**Computed surface energy and mean nearest-neighbour distance of films with (10-10) faces that contain hafnium**

Let's start with the table. It holds the surface energy and mean nearest-neighbour distance of 12 films with (10-10) faces that contain hafnium, all computed with MACE-MPA-0 in MACE 0.3.16.

```
crystal          crystal structure    film  surface energy (J/m²)  mean nearest-neighbour distance (Å)
HfTi2C3(10-10)               P-3m1   5.5 Å                    3.7                               2.0036
ZrHfC2(10-10)                 R-3m   5.7 Å                    3.5                               2.1364
HfTa2C3(10-10)               P-3m1   5.5 Å                    3.4                               2.0512
HfTi2CN2(10-10)              P-3m1   8.0 Å                    2.9                               2.0545
ZrHf2CN2(10-10)              P-3m1  11.3 Å                    2.7                               2.1811
HfRe2(10-10)              P6_3/mmc   9.0 Å                    2.7                               2.6686
Hf(10-10)                      hcp   5.5 Å                    1.8                               2.9724
HfN(10-10)               NiAs type   5.4 Å                    1.8                               2.1822
HfAl2(10-10)              P6_3/mmc  13.6 Å                    1.7                               2.7340
ScHf3(10-10)              P6_3/mmc  11.1 Å                    1.5                               3.0490
Hf3As2S3(10-10)              P-62m  18.5 Å                    1.4                               2.5084
Hf3Sb2S3(10-10)              P-62m  18.8 Å                    1.2                               2.5683
```

In general, a larger mean nearest-neighbour distance comes with a lower surface energy in this table, with some exceptions. Not every pair fits. For Hf(10-10) the mean nearest-neighbour distance is 2.9724 Å and for Hf3As2S3(10-10) it is 2.5084 Å, so Hf(10-10) is ahead there. Its surface energy, however, is higher: 1.8 J/m² for Hf(10-10), 1.4 J/m² for Hf3As2S3(10-10).